### Table of calculated elastic constant C12 and minimum optical phonon frequency: crystals of space group R-3m

Below are 8 crystals of space group R-3m, each with its elastic constant C12 and minimum optical phonon frequency as calculated with GFN1-xTB in tblite.

| crystal | C12 (GPa) | min. optical phonon at Γ (cm⁻¹) |
|---|---|---|
| Si5CN8 | 249.10 | -699.4 |
| TiSi5N8 | 106.61 | -85.4 |
| CuAg3Br4 | 45.52 | 36.8 |
| CuAg3I4 | 47.02 | 38.3 |
| CuAg3Cl4 | 50.65 | 45.0 |
| In4AsP3 | 48.88 | 88.4 |
| Al2AsP | 61.05 | 156.8 |
| C | 336.62 | 764.1 |

Across these crystals, knowing the elastic constant C12 tells little about the minimum optical phonon frequency. Si5CN8 marks the lower end of the minimum optical phonon frequency values with -699.4 cm⁻¹, and C the upper end with 764.1 cm⁻¹.

We report imaginary phonon frequencies as negative numbers in the table. A structure with one or more of them is not stable in this form.